## Calculated minimum direct gap, effective hole mass and mean nearest-neighbour distance of crystals of space group C2/m

This table gives calculated values of minimum direct gap, effective hole mass and mean nearest-neighbour distance for 10 crystals of space group C2/m. The calculations were done with r2SCAN in VASP. Only the mean atomic mass column was not calculated in this way: it is taken from the formula. A calculation like this says nothing about whether all of these crystals can be made. Some exist only on paper.

<table>
<tr><th>crystal</th><th>minimum direct gap (eV)</th><th>hole mass (mₑ)</th><th>mean atomic mass (u)</th><th>mean nearest-neighbour distance (Å)</th></tr>
<tr><td>TaGaO4</td><td>4.91</td><td>2.685</td><td>52.4</td><td>1.892</td></tr>
<tr><td>Mg4ZnO5</td><td>4.78</td><td>1.249</td><td>24.3</td><td>2.097</td></tr>
<tr><td>ZnGe2O3</td><td>2.54</td><td>1.197</td><td>43.1</td><td>1.993</td></tr>
<tr><td>Sc6AlInN8</td><td>0.99</td><td>0.385</td><td>32.7</td><td>2.181</td></tr>
<tr><td>Pb2TeO5</td><td>2.18</td><td>1.480</td><td>77.7</td><td>2.012</td></tr>
<tr><td>ZrSi2GeO8</td><td>3.61</td><td>1.507</td><td>29.0</td><td>1.824</td></tr>
<tr><td>Ge3PbO8</td><td>0.99</td><td>1.446</td><td>46.1</td><td>1.913</td></tr>
<tr><td>HgN2</td><td>1.19</td><td>0.463</td><td>76.2</td><td>1.864</td></tr>
<tr><td>YScN2</td><td>1.03</td><td>0.373</td><td>40.5</td><td>2.302</td></tr>
<tr><td>Mg3Zn2Pb3S8</td><td>1.78</td><td>0.384</td><td>67.6</td><td>2.590</td></tr>
</table>

The largest mean nearest-neighbour distance in this table is that of Mg3Zn2Pb3S8, 2.590 Å, while the smallest is that of ZrSi2GeO8, 1.824 Å. As a rule, crystals with a larger mean nearest-neighbour distance have a smaller effective hole mass, though there are exceptions.

Compare Pb2TeO5 with HgN2. Although Pb2TeO5 has the larger mean nearest-neighbour distance of the two (2.012 Å and 1.864 Å), its effective hole mass of 1.480 mₑ is larger than the 0.463 mₑ of HgN2. The mean nearest-neighbour distance of TaGaO4 is 1.892 Å, very close to the 1.864 Å of HgN2. Their effective hole mass, on the other hand, is quite different, at 2.685 mₑ and 0.463 mₑ.